Calculated Grüneisen parameter, lattice parameter a, linear thermal expansion coefficient at 300 K and Debye temperature for crystals of space group P2_13 that contain selenium

The table lists Grüneisen parameter, lattice parameter a, linear thermal expansion coefficient at 300 K and Debye temperature for 7 crystals of space group P2_13 that contain selenium. All values were calculated with PET-OMAD-S in UPET.

```
crystal,Grüneisen parameter at 300 K,a (Å),linear thermal expansion at 300 K (×10⁻⁶/K),elastic Debye temperature (K)
NiAsSe,1.710,5.78,12.27,363
NiBiSe,1.671,6.15,12.10,258
PtBiSe,1.609,6.44,9.64,203
PdBiSe,1.556,6.42,10.58,209
IrAsSe,1.427,5.94,6.68,384
IrSbSe,1.370,6.18,6.68,323
PdAsSe,1.284,6.08,8.72,272
```

There is a tendency here. Crystals with a larger lattice parameter a mostly show a lower Debye temperature. One exception is IrAsSe compared with NiAsSe. The lattice parameter a of IrAsSe is larger (5.94 Å against 5.78 Å). Its Debye temperature, 384 K, is still higher than the 363 K of NiAsSe. Here is a group series: NiBiSe 6.15 Å, PdBiSe 6.42 Å, PtBiSe 6.44 Å. The lattice parameter a increases from each crystal to the next.